Computed values of the Fermi velocity and density of states near the Fermi level are given for 18 crystals of space group R3m. We used AM05 within VASP. The geometries come from an earlier relaxation with r2SCAN. We list the mean atomic mass for reference. It derives from the formula, not from the calculations.

\begin{tabular}{lrrr}
\hline
crystal & mean Fermi velocity (×10⁵ m/s) & mean atomic mass (u) & DOS within 0.2 eV of the Fermi level (states/eV per atom) \\
\hline
TiVSiC & 2.773 & 34.73 & 0.81 \\
LaLuBiAs & 5.612 & 149.45 & 0.18 \\
HfVSiC & 2.678 & 67.38 & 0.75 \\
HfNbC & 3.871 & 94.47 & 0.65 \\
CuSbTe2 & 3.963 & 110.13 & 0.43 \\
LaLuBiSb & 5.854 & 161.16 & 0.16 \\
ZrTiCN & 6.452 & 41.28 & 0.31 \\
TiTaSiC & 4.366 & 67.23 & 0.59 \\
NbAlC & 5.623 & 43.97 & 0.20 \\
CuSbSe2 & 4.108 & 85.81 & 0.48 \\
TiWSiC & 3.724 & 67.95 & 0.74 \\
NbVSiC & 3.391 & 45.99 & 0.93 \\
Hf2PC & 3.950 & 99.99 & 0.49 \\
ZrVSiC & 2.647 & 45.57 & 0.76 \\
Hf2CN & 5.206 & 95.75 & 0.33 \\
HfTiCN & 6.457 & 63.09 & 0.31 \\
CuSbS2 & 4.545 & 62.36 & 0.57 \\
TiNbC & 3.278 & 50.93 & 0.75 \\
\hline
\end{tabular}

At 6.457 ×10⁵ m/s, HfTiCN shows the highest Fermi velocity of the set. ZrVSiC shows the lowest, with 2.647 ×10⁵ m/s. In most cases, the crystals with a higher density of states near the Fermi level have a lower Fermi velocity. NbVSiC and HfVSiC form an exception. NbVSiC leads in density of states near the Fermi level, with 0.93 states/eV per atom against 0.75 states/eV per atom. Its Fermi velocity is higher nonetheless, with 3.391 ×10⁵ m/s against 2.678 ×10⁵ m/s. The 3 crystals that contain nitrogen have a mean Fermi velocity of 6.038 ×10⁵ m/s. The remaining crystals average 4.026 ×10⁵ m/s. Moving one element down its group gives TiVSiC 2.773 ×10⁵ m/s, ZrVSiC 2.647 ×10⁵ m/s, HfVSiC 2.678 ×10⁵ m/s. The Fermi velocity is not monotonic along this series.